## Crystals of space group P6_3/mmc: densities of states near the Fermi level

This file covers 8 crystals of space group P6_3/mmc. Their densities of states near the Fermi level are results of calculations with r2SCAN in VASP 6.6.1, not measured values. Prior to these calculations, all structures had been relaxed using LDA. Mean atomic masses are included for reference. They follow from the formula of each crystal.

| crystal | DOS within 0.2 eV of the Fermi level (states/eV per atom) | mean atomic mass (u) |
|---|---|---|
| TiClF | 0.578 | 34.10 |
| VMoN2 | 0.408 | 43.73 |
| MnMoN2 | 0.312 | 44.73 |
| Na2MgCd | 0.499 | 45.67 |
| Ni2Si | 0.520 | 48.49 |
| Pd2Si | 0.402 | 80.31 |
| TaSi | 0.761 | 104.52 |
| Tl3Pb | 0.469 | 205.08 |

These data do not suggest a clear dependence of the density of states near the Fermi level on the mean atomic mass. TaSi shows the highest density of states near the Fermi level in the set, 0.761 states/eV per atom, while MnMoN2 shows the lowest, 0.312 states/eV per atom.